Calculated volume per atom, formation energy and density of crystals that contain germanium

For 19 crystals that contain germanium, the table gives the volume per atom, formation energy and density as obtained from PBEsol calculations carried out with VASP 6.6.1. Unlike the other columns, the mean atomic mass needs no calculation. It is fixed by the formula alone.

| crystal | structure | volume per atom (Å³) | formation energy (eV/atom) | mean atomic mass (u) | density (g/cm³) |
|---|---|---|---|---|---|
| Hf3Fe3GePb2 | P-6 | 17.42 | −0.1208 | 132 | 12.6 |
| WGe | P2_13 | 15.19 | 0.0481 | 128 | 14.0 |
| Pd3PtIr2Ge3 | Pm | 14.88 | −0.3448 | 124 | 13.8 |
| PdIrGe | P4/nmm | 15.41 | −0.2479 | 124 | 13.3 |
| Hf2TaNbGe4 | Pmmm | 17.25 | −0.3541 | 115 | 11.1 |
| NiPdPt2Ge4 | Pm | 15.36 | −0.4632 | 106 | 11.4 |
| Ba2SiGe3 | C222_1 | 26.74 | −0.5036 | 87 | 5.4 |
| Hf2Si3Ge4C | R3m | 17.27 | 0.1817 | 74 | 7.2 |
| Co2Pd2SiGe | P-6m2 | 12.67 | −0.2399 | 72 | 9.4 |
| TiTaSi2Ge2 | F222 | 14.85 | −0.5004 | 72 | 8.0 |
| TiCo6Ge6 | P6/mmm | 12.47 | −0.3788 | 64 | 8.6 |
| HfTi3Si4Ge4 | C2 | 15.14 | −0.5632 | 60 | 6.6 |
| Ti2SiGe | C2/m | 14.89 | −0.5801 | 49 | 5.5 |
| Si20Ge2SnPb | P1 | 21.40 | 0.0856 | 43 | 3.3 |
| BaCaGe2O6 | P4/mmm | 11.27 | −2.2719 | 42 | 6.2 |
| Mg2Ge5SnO8 | Pm | 13.42 | −1.5296 | 41 | 5.1 |
| Si2GeC | I-42d | 14.82 | 0.1021 | 35 | 3.9 |
| Si3GeO8 | R3m | 18.00 | −2.5394 | 24 | 2.2 |
| Si3GeO8 | Fmm2 | 18.51 | −2.5519 | 24 | 2.1 |

If the crystals are sorted by density, their volume per atom shows no clear pattern. It is useful to keep in mind that density equals the mean atomic mass over the volume per atom. If the mass is given in u and the volume in Å³, a factor of 1.6605 converts the result to g/cm³. Ba2SiGe3 and Ti2SiGe have nearly the same density (5.4 g/cm³ and 5.5 g/cm³), but clearly different values of volume per atom, 26.74 Å³ and 14.89 Å³.